Here we have 7 crystals of space group P6_3mc that contain sulfur. For each one the table gives the density, effective hole mass, lattice parameter a and band gap. These are calculated values, from LDA runs in SIESTA.

```
crystal  density (g/cm³)  hole mass (mₑ)   a (Å)  band gap (eV)
HgPbSeS              7.9             1.4  4.0874            0.6
MgS                  2.1             0.7  3.9945            3.4
CdZnS2               4.7             0.4  3.9091            1.4
MgHgS2               5.0             0.3  4.0846            0.9
CdS                  5.0             0.3  4.0850            1.2
GaInS2               4.6             0.3  3.6770            1.0
ZnHgS2               6.2             0.2  3.9348            0.5
```

- For MgS the band gap is 3.4 eV. No crystal in the table goes above that. For ZnHgS2 it is 0.5 eV, and none goes below.
- The band gap and the density tend to move in opposite directions in this table. A crystal with a larger band gap will most often have a lower density. A few may break the pattern.
- The trend does not hold for every pair. Compare HgPbSeS with ZnHgS2. The band gap of HgPbSeS is 0.6 eV, that of ZnHgS2 is 0.5 eV. But the density of HgPbSeS is higher, at 7.9 g/cm³ against 6.2 g/cm³.
- Look at the 3 crystals that contain mercury. On average their band gap is 0.7 eV. For all the others it is 1.8 eV.